## Table of electron affinity, band gap and surface energy for films with (010) faces

The following table contains the electron affinity, band gap and surface energy of 11 films with (010) faces. These values were obtained by calculation with PBEsol, run in VASP.

```
crystal          crystal structure    film  electron affinity (eV)  band gap (eV)  surface energy (J/m²)
Al2B2PN3(010)                   Cm   5.4 Å                   3.087          1.839                   1.15
MgZn2CdTe4(010)                 Cm   4.4 Å                   3.132          2.363                   0.27
TiSiN2O(010)                    Cc   5.8 Å                   3.296          1.969                   1.60
BaAg2SnS4(010)                I222   3.6 Å                   3.814          2.053                   0.27
Ge5Te2Se2S(010)                 Cm   8.0 Å                   4.129          0.661                   0.30
AlInAsP(010)                    Pm  10.2 Å                   4.448          0.811                   0.70
Ga2SeS2(010)                    Cc  13.1 Å                   4.601          1.431                   0.44
GaInN2(010)                 Pmc2_1  11.7 Å                   4.631          0.525                   1.55
PdSeS(010)                  P2_1/c   5.7 Å                   4.678          0.530                   0.41
Al6As5P(010)                    Cm   6.0 Å                   5.161          0.290                   0.88
In2O3(010)                    Pbcn   8.3 Å                   6.012          0.384                   1.42
```

The largest band gap in the table was that of MgZn2CdTe4(010) (2.363 eV), and the smallest was that of Al6As5P(010) (0.290 eV). Crystals with a larger band gap tended to have a smaller electron affinity. One exception was BaAg2SnS4(010), whose band gap of 2.053 eV was larger than the 1.839 eV of Al2B2PN3(010), while its electron affinity, 3.814 eV, was larger than that of Al2B2PN3(010), 3.087 eV. Splitting the table gave a mean band gap of 0.573 eV for the 3 crystals that contain indium and of 1.392 eV for the others.